## Formation energy and Fermi velocity of crystals of space group Cmmm

Each of the 6 crystals of space group Cmmm in this table has its formation energy and Fermi velocity from an LDA calculation run in CP2K.

```
crystal  formation energy (eV/atom)  mean Fermi velocity (×10⁵ m/s)
ZnAl                           0.09                           13.49
ZrTi2N                        -1.27                            3.71
AlGe                           0.20                           14.00
CaGe2                         -0.42                            7.83
AlIn                           0.20                           14.80
ZrTi2O                        -1.68                            3.09
```

Crystals with a higher formation energy tend to have a higher Fermi velocity as well. Averaged over the 3 crystals that contain aluminium, the Fermi velocity comes to 14.10 ×10⁵ m/s. For the others it is 4.88 ×10⁵ m/s. Of all the crystals listed, AlIn has the highest Fermi velocity (14.80 ×10⁵ m/s) and ZrTi2O the lowest Fermi velocity (3.09 ×10⁵ m/s).